# Results for films that contain oxygen: ionisation energy, band gap and electron affinity

Values of ionisation energy, band gap and electron affinity were calculated for 8 films that contain oxygen using optB88-vdW in SIESTA and are tabulated here. The calculations use geometries relaxed earlier with PBEsol.

| crystal | crystal structure | film | ionisation energy (eV) | band gap (eV) | electron affinity (eV) |
|---|---|---|---|---|---|
| ZrGeO4(001) | I4_1/a | 13.2 Å | 7.7 | 3.807 | 3.8 |
| Hf3TiO8(010) | Immm | 10.1 Å | 7.3 | 2.220 | 5.1 |
| AlGaO3(10-11) | R-3 | 16.1 Å | 7.2 | 2.711 | 4.5 |
| AlInO3(11-20) | R3c | 10.3 Å | 6.9 | 1.887 | 5.0 |
| TiO2(001) | Pnma | 18.0 Å | 6.6 | 2.665 | 3.9 |
| AlBiO3(11-20) | R3c | 10.7 Å | 6.1 | 2.138 | 4.0 |
| TlSn2SbO6(010) | Amm2 | 8.6 Å | 5.4 | 1.492 | 3.9 |
| Ba2PbO4(001) | I4/mmm | 13.3 Å | 3.7 | 1.544 | 2.2 |

The ionisation energy mostly increases along with the band gap, with some exceptions. Compare AlGaO3(10-11) and Hf3TiO8(010): the band gap is 2.711 eV for AlGaO3(10-11) and 2.220 eV for Hf3TiO8(010), so AlGaO3(10-11) has the larger band gap. Its ionisation energy is nevertheless lower, at 7.2 eV against 7.3 eV.